Calculated minimum direct gap and effective electron mass of crystals of space group P4/mmm

For 13 crystals of space group P4/mmm, the minimum direct gap and effective electron mass were calculated with LAK, using VASP 6.6.1. The table collects the results. All calculations start from structures that had been relaxed with PBE.

```
crystal     minimum direct gap (eV)  electron mass (mₑ)
LuSc2AlO6                      0.49                0.81
Ba3Ti2SnO9                     2.48                0.74
CaZr2PbO6                      3.42                0.71
La2LuAlO6                      2.80                0.63
SrZr3Pb2O9                     3.27                0.61
BaHfAl2O6                      3.01                0.60
HfAl2SnO6                      2.76                0.57
CsBaBr2Cl                      4.67                0.43
Ti2Ge3SnO9                     2.57                0.32
HfSnPb2O6                      3.18                0.31
CsPbBr2Cl                      2.48                0.26
Sr2HfPbO6                      1.67                0.23
LuAlBi2O6                      0.61                0.18
```

For these crystals, the effective electron mass and the minimum direct gap appear unrelated. The largest effective electron mass belongs to LuSc2AlO6 (0.81 mₑ), the smallest effective electron mass to LuAlBi2O6 (0.18 mₑ).